Volume per atom and density of elemental crystals from calculation

Calculations with RPBE+D4 in VASP supply the volume per atom and density of 12 elemental crystals, and the table collects the results.

| crystal | volume per atom (Å³) | density (g/cm³) |
|---|---|---|
| Ta (hcp) | 18.64 | 16.12 |
| As (R-3m) | 20.02 | 6.21 |
| Ge (I4_1/amd) | 18.24 | 6.61 |
| In (bcc) | 26.52 | 7.19 |
| Li (bcc) | 20.36 | 0.57 |
| Si (P6/mmm) | 14.02 | 3.33 |
| Te (P3_121) | 30.75 | 6.89 |
| Pd (hcp) | 14.97 | 11.80 |
| Sn (bcc) | 26.04 | 7.57 |
| La (hcp) | 37.33 | 6.18 |
| Hf (bcc) | 22.36 | 13.26 |
| Ta (bcc) | 18.15 | 16.55 |

The two ends of the table in volume per atom are La, with 37.33 Å³, and Si, with 14.02 Å³, the former having the largest volume per atom and the latter the smallest volume per atom. Knowing the volume per atom of a crystal in this table tells us little about its density, since the two are not related in any evident way. For any crystal, the density equals the mean atomic mass over the volume per atom, and a factor of 1.6605 converts the ratio of u to Å³ into g/cm³. Although Ge and Ta (bcc) hardly differ in volume per atom (18.24 Å³ and 18.15 Å³), they are clearly apart in density, the values being 6.61 g/cm³ for Ge and 16.55 g/cm³ for Ta (bcc).